# Table of work function and energy above the bulk for sheets that contain sulfur

Here you find 9 sheets that contain sulfur with their work function and energy above the bulk, each calculated with optB88-vdW in CP2K.

```
crystal            form  work function (eV)  energy above the bulk (J/m²)
TaS2           4 layers                 5.3                         0.561
VWS4           2 layers                 6.0                         0.539
TaWS4          2 layers                 6.1                         0.502
ReMoS4         2 layers                 4.7                         0.499
NbS2           5 layers                 6.4                         0.481
Nb2PdS6    single layer                 5.9                         0.456
TaSnS4         2 layers                 5.9                         0.450
ZrNbTe2S2  single layer                 4.9                         0.440
ZrSnS4         5 layers                 6.6                         0.430
```

If you sort by work function, the energies above the bulk come out with no clear pattern. TaS2 has the highest energy above the bulk in the table, 0.561 J/m², and ZrSnS4 has the lowest, 0.430 J/m².